For this report, 11 crystals with the half-Heusler structure were studied. Their minimum direct gaps, as calculated with G0W0@PBE in VASP 6.6.1, are shown in the table. For the relaxation of the crystal structures, PBEsol was used, a different method from the one behind these values. The mean atomic mass is included for comparison. It is found from the formula rather than from the calculations.

<table>
<tr><th>crystal</th><th>minimum direct gap (eV)</th><th>mean atomic mass (u)</th></tr>
<tr><td>TiOsTe</td><td>0.7</td><td>122</td></tr>
<tr><td>TiPdGe</td><td>1.9</td><td>76</td></tr>
<tr><td>ZrPtGe</td><td>2.4</td><td>120</td></tr>
<tr><td>TiPtSn</td><td>1.9</td><td>121</td></tr>
<tr><td>NbCoPb</td><td>1.5</td><td>120</td></tr>
<tr><td>HfPdGe</td><td>2.1</td><td>119</td></tr>
<tr><td>ZrPdGe</td><td>1.8</td><td>90</td></tr>
<tr><td>TiCoBi</td><td>1.9</td><td>105</td></tr>
<tr><td>YNiSb</td><td>1.6</td><td>90</td></tr>
<tr><td>TiNiSn</td><td>1.7</td><td>75</td></tr>
<tr><td>YNiBi</td><td>1.1</td><td>119</td></tr>
</table>

Knowing the minimum direct gap of a crystal here does not say much about its mean atomic mass. Looking at the minimum direct gap, the two ends of the range are ZrPtGe with 2.4 eV and TiOsTe with 0.7 eV.